Below are 14 crystals that contain tellurium with their band gap, minimum optical phonon frequency, maximum zone-centre phonon frequency without LO shift and density. Every value comes from a PBE calculation in VASP 6.6.1.

| crystal | structure | band gap (eV) | min. optical phonon at Γ (cm⁻¹) | max. phonon at Γ, no LO shift (cm⁻¹) | density (g/cm³) |
|---|---|---|---|---|---|
| HgCdTe2 | P6_3mc | 0.0 | 19.3 | 143.36 | 6.44 |
| ScAuTe2 | R3m | 0.0 | 17.9 | 261.42 | 6.02 |
| SiTeH2 | P4/mmm | 0.0 | 48.3 | 1164.56 | 4.10 |
| Zn3Cd2Te3Se2 | R3m | 0.2 | 22.6 | 216.59 | 5.39 |
| ZnCd3HgTe5 | R3m | 0.2 | 18.2 | 171.19 | 5.89 |
| Ge2SnTeSe2 | P3m1 | 0.4 | 51.2 | 179.00 | 5.66 |
| Cd5Te2S3 | I-4m2 | 0.4 | 25.5 | 251.12 | 5.08 |
| LiInTe2 | I4/mcm | 0.4 | −132.9 | 184.35 | 5.23 |
| Al2CdTe4 | spinel | 0.6 | 55.6 | 307.43 | 5.34 |
| CuAg2TeS3Br | Cm | 0.9 | 31.9 | 326.99 | 4.95 |
| BeCdTeSe | Pmm2 | 1.0 | 65.6 | 450.40 | 5.26 |
| KBiTe2 | R-3m | 1.1 | 62.3 | 123.60 | 5.49 |
| NaYbTe2 | R-3m | 1.3 | 90.0 | 155.59 | 5.99 |
| B2TeS2 | I4_1md | 1.8 | 90.4 | 756.69 | 4.15 |

The density and the maximum zone-centre phonon frequency without LO shift tend to move in opposite directions: a higher density usually comes with a lower maximum zone-centre phonon frequency without LO shift. The tendency does not hold for ScAuTe2 and KBiTe2. The density of ScAuTe2 is higher (6.02 g/cm³ against 5.49 g/cm³), but its maximum zone-centre phonon frequency without LO shift is higher (261.42 cm⁻¹ against 123.60 cm⁻¹). The 3 crystals that contain sulfur have a mean density of 4.73 g/cm³, the others one of 5.53 g/cm³. PBE usually gives volumes slightly larger than measured, and so densities slightly too low. A negative value in the frequency column is an imaginary frequency by convention. It indicates that this form of the structure is not stable.